### Table of volume per atom and minimum direct gap: crystals of space group Cm

For 8 crystals of space group Cm we have calculated the volume per atom and minimum direct gap with PBEsol, and the runs were done in VASP. The results are tabulated below.

\begin{tabular}{lrr}
\hline
crystal & volume per atom (Å³) & minimum direct gap (eV) \\
\hline
SiGe7 & 22.35 & 0.20 \\
B6P5N & 10.49 & 1.64 \\
Zn3SnO4 & 13.05 & 1.47 \\
MgSiGeSnN4 & 12.58 & 1.57 \\
Sc2HfSiO7 & 12.92 & 4.67 \\
NaLiP2Se4 & 21.51 & 0.28 \\
GaAl3N4 & 10.69 & 3.46 \\
CaMg2ZnCd2O6 & 14.08 & 1.26 \\
\hline
\end{tabular}

There is a general tendency in the table for a larger volume per atom to go with a smaller minimum direct gap, although it does not hold for every pair. Sc2HfSiO7 goes against this: its volume per atom is larger than that of B6P5N (12.92 Å³ against 10.49 Å³), yet its minimum direct gap is larger (4.67 eV against 1.64 eV).